## Computed elastic constant C44 and shear modulus for crystals of space group P-3m1

For 12 crystals of space group P-3m1, I ran PBE calculations in SIESTA 5.4.2 and collected the elastic constant C44 and shear modulus in the table below.

\begin{tabular}{lrr}
\hline
crystal & C44 (GPa) & shear modulus (GPa) \\
\hline
Hf2TiCN2 & 183 & 174.6 \\
Li2HfN2 & 108 & 115.9 \\
Ta2Mo & 78 & 62.1 \\
Al3Cu & 38 & 35.7 \\
CdSn2S3 & 36 & 28.4 \\
BaCd2P2 & 32 & 32.6 \\
BaCd2As2 & 28 & 29.1 \\
SrMg2Bi2 & 25 & 23.4 \\
Mg3As2 & 18 & 15.7 \\
Cs4InTl3I8 & 8 & 4.4 \\
Cs4In3TlI8 & 8 & 4.3 \\
BaCd2Sb2 & 7 & 14.7 \\
\hline
\end{tabular}

- There is a tendency for the elastic constant C44 to be higher where the shear modulus is higher.
- The trend breaks for BaCd2Sb2 and Cs4In3TlI8. Although BaCd2Sb2 has the higher shear modulus of the two (14.7 GPa and 4.3 GPa), its elastic constant C44 is lower, at 7 GPa against 8 GPa.
- Cs4In3TlI8 sits at the low end with a shear modulus of 4.3 GPa, and Hf2TiCN2 at the high end with 174.6 GPa.
- Replacing one element by the next one down its group decreases the shear modulus at each step: BaCd2P2 32.6 GPa, BaCd2As2 29.1 GPa, BaCd2Sb2 14.7 GPa.